Calculated band gap and mean nearest-neighbour distance of crystals that contain oxygen

I calculated the band gap and mean nearest-neighbour distance of 20 crystals that contain oxygen with PBEsol, using VASP, and collect the results in the table below.

```
crystal	band gap (eV)	mean nearest-neighbour distance (Å)
HfO2 (P3_221)	4.5	1.94
ThGeO4 (I4_1/amd)	3.9	1.86
Li2TiGeO5 (P4/nmm)	3.6	1.81
KLaHf2O6 (Amm2)	3.5	2.18
Ba2Sr2ZrHf3O12 (P4mm)	3.5	2.23
KCO2 (C2/m)	3.3	1.63
KIO3 (P2_1/m)	3.0	2.02
Y2O3 (P2_1/m)	2.7	2.24
BaPtO3 (P6_3mc)	2.0	2.16
CrMoO6 (Pmc2_1)	1.8	1.66
NaLaGe2O6 (I-42m)	1.4	2.01
ZnIn2GeO6 (I4/m)	0.3	1.94
CuAsO2 (P4mm)	0.0	2.01
RhIrO4 (Pmn2_1)	0.0	1.94
Na3W4O12 (Im-3m)	0.0	2.05
Co4CuPt3O8 (R-3m)	0.0	1.91
Li4WO4 (I4/m)	0.0	1.91
Ti3O (P312)	0.0	2.09
Cr2TlBiO6 (Pmm2)	0.0	1.95
TiV3O8 (Cm)	0.0	1.82
```

I find the largest mean nearest-neighbour distance for Y2O3 (2.24 Å) and the smallest mean nearest-neighbour distance for KCO2 (1.63 Å). Across this set, the band gap does not follow the mean nearest-neighbour distance in any clear way. I note that such calculations cannot tell whether each of these crystals can actually be made, and some exist only as hypothetical structures.